A table of mean nearest-neighbour distance and elastic constant C44 for crystals that contain nickel

This table gathers calculated values of mean nearest-neighbour distance and elastic constant C44 for 19 crystals that contain nickel. The calculations used MEAM and were run in LAMMPS 22 Jul 2025. The mean atomic mass is set by the formula, not by the calculations.

```
crystal,mean nearest-neighbour distance (Å),mean atomic mass (u),C44 (GPa)
AlNi (R-3m),2.53,43,119.26
MnFeNi2 (I-4m2),2.53,57,79.02
MnFeNi6 (Fm-3m),2.52,58,100.71
V3Ni2 (I4/mmm),2.52,54,69.77
MnFe2Ni2 (P4/mmm),2.51,57,70.83
MnFe2Co2Ni7 (P-4m2),2.50,58,103.78
MnCo3Ni (R3m),2.50,58,64.98
FeCo4Ni3 (P-4m2),2.50,58,101.03
FeCo8Ni3 (P-31m),2.50,59,78.30
Co7Ni2 (P-31m),2.50,59,79.05
Fe2Co3Ni2 (I4mm),2.49,58,96.90
Mn6FeNi7 (P4/mmm),2.48,57,83.83
TiAl2Ni3 (P-3m1),2.47,46,47.15
MnFe5CoNi (P4/mmm),2.47,56,118.02
Fe8Co7Ni (P4/mmm),2.47,57,152.73
Fe7Co4Ni3 (P4/mmm),2.46,57,133.20
Mn4Co3Ni (P4/mmm),2.46,57,91.34
MnCoNi2 (R3m),2.42,58,14.59
Fe5Ni (R-3m),2.36,56,23.05
```

The elastic constant C44 ranges from 14.59 GPa for MnCoNi2 to 152.73 GPa for Fe8Co7Ni. Across these crystals, the mean nearest-neighbour distance gives little guide to the elastic constant C44.